Crystals of space group P-3m1 that contain scandium: longitudinal speed of sound, bulk modulus and shear modulus

For 12 crystals of space group P-3m1 that contain scandium we calculated the longitudinal speed of sound, bulk modulus and shear modulus with PET-OMAD-S in UPET. The values are set out in the following table.

```
crystal   longitudinal speed of sound (km/s)  bulk modulus (GPa)  shear modulus (GPa)
Sc3Au2Pt                               4.009               119.6                 42.3
Sc2AlN3                                9.853               221.3                148.1
Lu2Mg3Sc                               3.791                46.6                 23.1
Lu2ScIn9                               3.275                62.3                 22.9
ScIn2N3                                6.552               177.2                100.5
Sc3AuRh2                               4.480               128.7                 35.0
Sc3Rh2Ru                               5.454               140.9                 64.7
LuMg3Sc2                               4.380                46.5                 22.7
Sc3Ni2Pt                               4.848               119.7                 46.8
ScNbTe2                                4.808                92.9                 57.3
Sc2GaN3                                8.084               206.5                104.3
Sc2InN3                                7.710               196.8                114.7
```

A higher shear modulus tends to go with a higher longitudinal speed of sound, although not in every case. This does not hold for every pair. Lu2Mg3Sc has the higher shear modulus (23.1 GPa against 22.7 GPa for LuMg3Sc2), yet its longitudinal speed of sound is lower: 3.791 km/s against 4.380 km/s.